The gap between filled and empty levels and defect formation energy in this table belong to 9 point defects in crystals that contain magnesium and result from calculations with PBEsol in Quantum ESPRESSO.

```
crystal    crystal structure                                               defect  gap between filled and empty levels (eV)  defect formation energy (eV)
MgZn3O4                   Pm            O vacancy (site 1 of 4), cell of 31 atoms                                     2.049                           4.3
MgZnRh4O8              F-43m  O vacancy (next to 3 Rh and 1 Zn), cell of 27 atoms                                     0.641                           2.9
Mg2SiSnO6                 R3                     O interstitial, cell of 41 atoms                                     2.932                           2.3
CaMg2Bi2               P-3m1                    Bi interstitial, cell of 31 atoms                                     0.000                           2.2
MgZn3Te4               I-42m                    Zn interstitial, cell of 33 atoms                                     0.180                           1.8
RbMgH3      cubic perovskite                          H vacancy, cell of 39 atoms                                     0.030                           1.4
MgZn2O3                 P3m1                     O interstitial, cell of 37 atoms                                     1.257                           1.4
MgSc2S4               spinel                     H interstitial, cell of 29 atoms                                     0.000                           1.3
MgO                 wurtzite                     F interstitial, cell of 37 atoms                                     0.000                           0.1
```

Of all entries, the O vacancy in MgZn3O4 shows the highest defect formation energy (4.3 eV) and the F interstitial in MgO the lowest (0.1 eV). In general, a higher defect formation energy goes with a larger gap between filled and empty levels in this table. The tendency breaks for the Bi interstitial in CaMg2Bi2 and the O interstitial in MgZn2O3. With 2.2 eV against 1.4 eV, the defect formation energy of the Bi interstitial in CaMg2Bi2 is higher, yet its gap between filled and empty levels (0.000 eV) is smaller than that of the O interstitial in MgZn2O3 (1.257 eV). The 4 crystals that contain zinc have a mean defect formation energy of 2.6 eV. The others average 1.5 eV.

For the defect energies, we use neutral defects and exchange atoms with the pure elements.